# Calculated degree of spin polarisation near the Fermi level and density of states near the Fermi level for crystals that contain vanadium

The following table gives calculated degree of spin polarisation near the Fermi level and density of states near the Fermi level for 13 crystals that contain vanadium. The calculations used LDA and were carried out with GPAW with local orbitals. Prior to these calculations, all structures had been relaxed using PBE+D3(BJ). These calculations do not indicate which of the crystals can actually be made. Some of the entries exist only on paper.

```
crystal    structure  degree of spin polarisation (%)  DOS within 0.2 eV of the Fermi level (states/eV per atom)
VPtS4           P2/m                            74.20                                                      0.426
VSn2Se3S3       P3m1                            68.70                                                      0.276
VPtTe4          P2/m                            51.37                                                      0.656
VMoTe2S2        P3m1                            36.67                                                      0.429
VWTe2S2         P3m1                            35.52                                                      0.435
VSbSe4         P-6m2                            27.54                                                      0.535
VSe2        P6_3/mmc                            22.16                                                      0.683
VAlTe4         P-6m2                            20.25                                                      0.760
VAsSe4         P-6m2                            18.81                                                      0.487
TiVTe2S2        P3m1                            15.75                                                      0.682
VBiS4          P-6m2                            14.68                                                      0.898
VMoSe2S2       P-6m2                             4.72                                                      0.461
ScVTe4         P-6m2                             3.53                                                      0.743
```

In general, a higher degree of spin polarisation near the Fermi level is accompanied by a lower density of states near the Fermi level, with some exceptions. The tendency does not hold for VSe2 and VMoSe2S2. Although the degree of spin polarisation near the Fermi level of VSe2 is higher (22.16 % compared with 4.72 %), its density of states near the Fermi level, 0.683 states/eV per atom, is higher than that of VMoSe2S2, 0.461 states/eV per atom. VBiS4 shows the highest density of states near the Fermi level in the set, 0.898 states/eV per atom, while VSn2Se3S3 shows the lowest, 0.276 states/eV per atom.